I ran r2SCAN calculations in VASP 6.6.1 for 6 films that contain hydrogen, and the table gives the surface energy and density of states near the Fermi level that came out of them.

```
crystal,crystal structure,film,surface energy (J/m²),DOS within 0.2 eV of the Fermi level (states/eV per atom)
ThPd2H2(11-20),P6/mmm,9.2 Å,1.15,0.4
AcH2(111),fluorite,10.1 Å,0.62,0.2
TiH2(110),fluorite,7.7 Å,1.70,0.5
NiH(110),rock salt,11.7 Å,1.77,0.5
ZrH(101),P4_2/mmc,10.8 Å,1.63,0.7
ScH2(110),fluorite,5.0 Å,1.38,0.4
```

As a tendency, the surface energy and the density of states near the Fermi level rise together in this table. NiH(110) and ZrH(101) go against this: with 1.77 J/m² against 1.63 J/m², NiH(110) has the higher surface energy, while its density of states near the Fermi level (0.5 states/eV per atom) is lower than that of ZrH(101) (0.7 states/eV per atom). The highest surface energy in the table belongs to NiH(110), at 1.77 J/m², and the lowest to AcH2(111), at 0.62 J/m².